Calculated minimum direct gap, elastic constant C13 and elastic constant C12 of crystals that contain rubidium

Calculations with PBEsol in the unnamed code supply the minimum direct gap, elastic constant C13 and elastic constant C12 of 7 crystals that contain rubidium, and these values make up the table below.

| crystal | minimum direct gap (eV) | C13 (GPa) | C12 (GPa) |
|---|---|---|---|
| Cs5RbBr6 (P-3m1) | 4.3 | 10.7 | 7.3 |
| Rb4PdPt (R-3m) | 1.0 | 9.9 | 8.6 |
| Rb4CdAsP (R3m) | 0.8 | 7.1 | 9.5 |
| RbClO3 (R3m) | 5.1 | 11.4 | 12.2 |
| Rb4NbGaF12 (P-3m1) | 3.4 | 6.8 | 13.7 |
| RbBiO2 (R-3m) | 1.6 | 44.8 | 49.0 |
| RbKNb2O6 (P4/mmm) | 1.5 | 79.8 | 143.9 |

For these crystals, knowing the minimum direct gap tells us little about the elastic constant C13. The minimum direct gap is largest for RbClO3, which reaches 5.1 eV, and smallest for Rb4CdAsP, which has 0.8 eV.